**Crystals of space group I-4 that contain nitrogen: lattice parameter c and minimum direct gap**

The table below holds the lattice parameter c and minimum direct gap for 9 crystals of space group I-4 that contain nitrogen. All values are computed with PBE in GPAW 26.7.0.

| crystal | c (Å) | minimum direct gap (eV) |
|---|---|---|
| ZrSi4GeN8 | 6.68 | 2.29 |
| Hf5SiN8 | 6.66 | 1.85 |
| HfGe5N8 | 7.01 | 1.16 |
| Si4GePbN8 | 6.92 | 1.90 |
| SiC5N8 | 5.45 | 1.17 |
| Ge5SnN8 | 7.05 | 1.13 |
| TiSi4GeN8 | 6.68 | 2.59 |
| HfSi4GeN8 | 6.70 | 2.32 |
| Mg2SiGeN4 | 8.38 | 3.35 |

The lattice parameter c and the minimum direct gap appear unrelated in this set of crystals. In this table Mg2SiGeN4 reaches the largest lattice parameter c, 8.38 Å, while SiC5N8 has the smallest lattice parameter c, 5.45 Å.